Computed density, formation energy, net spin moment per atom and volume per atom for crystals of space group Pmm2 that contain nickel

Below are the density, formation energy, net spin moment per atom and volume per atom of 16 crystals of space group Pmm2 that contain nickel. All values were calculated with PBEsol in VASP 6.6.1.

```
crystal        density (g/cm³)  formation energy (eV/atom)  net moment per atom (μB)  volume per atom (Å³)
Al5Ni2IrRu                6.43                       -0.24                      0.10                15.657
CoNiSi2                   6.51                       -0.56                      0.06                11.085
Al8Co3NiCu3Pt             7.06                       -0.52                      0.05                12.313
NiAg2GeO4                 7.30                       -0.87                      0.08                11.688
Al6Co2Ni2CuPt             7.41                       -0.62                      0.08                12.246
Mn2NiCuBiSb               8.69                        0.10                      1.44                17.934
MnFeNi2                   8.91                        0.00                      1.21                10.630
MnFe2Co3Ni6               9.05                       -0.04                      1.37                10.631
Fe3Co2Ni7                 9.11                       -0.06                      1.31                10.581
Co2NiPtSi2Ge2             9.41                       -0.37                      0.06                12.637
MnFe2Ni6Pd3               9.75                       -0.07                      1.20                11.893
MnFeNi3Pd3               10.04                       -0.07                      1.20                12.529
Fe2Ni5Pt                 11.04                       -0.11                      1.17                11.282
HfFeCoNi                 11.22                       -0.16                      0.90                13.023
InNi3Au3Sn               12.48                        0.15                      0.06                16.641
Ni2AgAu                  12.69                        0.23                      0.16                13.807
```

The volume per atom ranged from 10.581 Å³ for Fe3Co2Ni7 to 17.934 Å³ for Mn2NiCuBiSb. The volume per atom and the net spin moment per atom did not appear to be related in any clear way here.